**Table of ionisation energy and band gap for single layers that contain oxygen**

Calculations with rSCAN in GPAW 26.7.0 gave ionisation energy and band gap for 6 single layers that contain oxygen. The table collects the results.

```
crystal,ionisation energy (eV),band gap (eV)
CaH2O2,5.303,4.5
MgH2O2,4.875,4.1
SnO,5.864,3.4
PbO,5.020,3.2
ZnH2O2,4.087,2.9
CdH2O2,4.697,2.9
```

A larger band gap mostly goes with a higher ionisation energy. This is a tendency, not a strict rule. The tendency fails for CaH2O2 and SnO. The band gap is 4.5 eV for CaH2O2 and 3.4 eV for SnO. The ionisation energy is 5.303 eV for CaH2O2 and 5.864 eV for SnO, so that of CaH2O2 is lower.